The density and density of states at the Fermi level of 7 crystals of three elements, calculated at the LDA level with VASP 6.6.1, are listed in the table.

```
crystal,structure,density (g/cm³),DOS at the Fermi level (states/eV per atom)
ReTeSe,R3m,10.187,0.83
MnAuSb,P4/nmm,10.760,0.67
GaAuSb,P4/nmm,9.482,0.51
ZnPtSi2,P-3m1,8.149,0.42
LiAuSb,half-Heusler,8.761,0.40
CsAg4Se3,P4/mmm,7.132,0.38
NiPdSi2,Pmn2_1,7.046,0.30
```

As a general tendency, crystals whose density is higher also have a higher density of states at the Fermi level. An exception is provided by MnAuSb and ReTeSe: MnAuSb has the higher density (10.760 g/cm³ against 10.187 g/cm³), yet its density of states at the Fermi level is lower (0.67 states/eV per atom against 0.83 states/eV per atom). Among the crystals listed, MnAuSb exhibits the highest density, at 10.760 g/cm³, while NiPdSi2 exhibits the lowest, at 7.046 g/cm³.